# Computed values: band gaps of crystals that contain tellurium

In this example, VASP and TPSS were used to calculate the band gaps for 6 crystals that contain tellurium, and the results are collected in the table below. Before these calculations, the crystal structures had been relaxed with rev-vdW-DF2. Only the mean atomic mass is not calculated here. It is simply derived from the formula of each crystal.

| crystal | mean atomic mass (u) | band gap (eV) |
|---|---|---|
| WMoTe4 (P-6m2) | 131.70 | 0.74 |
| WTeSe (P-3m1) | 130.14 | 0.63 |
| CdSnTeSe (P-6m2) | 109.42 | 0.00 |
| MoTeSe (P6_3mc) | 100.84 | 0.65 |
| NbTeSe (P6_3mc) | 99.83 | 0.00 |
| Cr2TeSe2 (R3m) | 77.91 | 0.00 |

Next, compare mean atomic mass and band gap. In this table, a higher mean atomic mass usually goes along with a larger band gap. Not every pair follows it. Compare WTeSe and MoTeSe: the mean atomic mass of WTeSe is 130.14 u, that of MoTeSe is 100.84 u, but for the band gap we find 0.63 eV for WTeSe and 0.65 eV for MoTeSe, so the band gap of WTeSe is smaller. Compare MoTeSe and NbTeSe: their mean atomic mass is nearly the same (100.84 u and 99.83 u), but their band gap differs clearly (0.65 eV and 0.00 eV).